### Computed band gaps for crystals that contain germanium

For 11 crystals that contain germanium I calculated band gaps with TASK. The runs were done in GPAW, and the results are in the table. The input structures are HSE06-relaxed. Mean atomic mass is fixed by composition and is listed for reference, not as a result.

| crystal | structure | band gap (eV) | mean atomic mass (u) |
|---|---|---|---|
| Si3Ge3N8 | R3 | 4.50 | 29.6 |
| Zn2GeO4 | I-42d | 3.64 | 38.2 |
| GeC | P6_3mc | 2.85 | 42.3 |
| GeC | zinc blende | 2.24 | 42.3 |
| SiGe4Sn3C8 | Fmm2 | 2.07 | 48.2 |
| Hf2SiGeO8 | P2/c | 6.83 | 48.8 |
| SiGe | zinc blende | 1.12 | 50.4 |
| ZnCu2GeSe2S2 | C2 | 0.91 | 60.9 |
| CdAg2GeS4 | Pmn2_1 | 1.87 | 66.1 |
| Cd2Ag4GeSnS8 | Pm | 1.68 | 69.0 |
| Cu2GePbSe2S2 | C2 | 1.29 | 78.6 |

In most cases, the crystal with the larger band gap has the lower mean atomic mass. Hf2SiGeO8 goes against this: its band gap is larger than that of GeC (P6_3mc) (6.83 eV against 2.85 eV), yet its mean atomic mass is higher (48.8 u against 42.3 u). The largest band gap in the table belongs to Hf2SiGeO8 (6.83 eV), the smallest to ZnCu2GeSe2S2 (0.91 eV). Mean band gap: 1.44 eV for the 4 crystals that contain sulfur, 3.32 eV for the remaining ones.